Minimum direct gaps of crystals that contain aluminium

Calculations with RPBE in VASP gave the minimum direct gaps of 7 crystals that contain aluminium shown in the table. Before the property calculations, each structure was relaxed with PBEsol. The column for mean atomic mass is computed from the formula alone.

| crystal | mean atomic mass (u) | minimum direct gap (eV) |
|---|---|---|
| Al4Ga4Sb3As5 (Pm) | 70 | 0.268 |
| AlSb (zinc blende) | 74 | 1.644 |
| InAlN2 (Pmc2_1) | 42 | 1.439 |
| Al4Ga4As5P3 (Pm) | 53 | 1.184 |
| Al2SiO5 (C2/c) | 20 | 5.974 |
| Al2SiO5 (P-1) | 20 | 5.897 |
| TaAlO4 (C2/c) | 45 | 3.415 |

The largest minimum direct gap in the table is that of Al2SiO5 (C2/c) (5.974 eV), the smallest that of Al4Ga4Sb3As5 (0.268 eV). A higher mean atomic mass mostly goes with a smaller minimum direct gap.

AlSb and Al4Ga4As5P3 do not follow this tendency. The mean atomic mass of AlSb is higher (74 u vs. 53 u), yet its minimum direct gap is larger than that of Al4Ga4As5P3 (1.644 eV vs. 1.184 eV). Mean minimum direct gap: 5.095 eV for the 3 crystals that contain oxygen, 1.134 eV for the rest.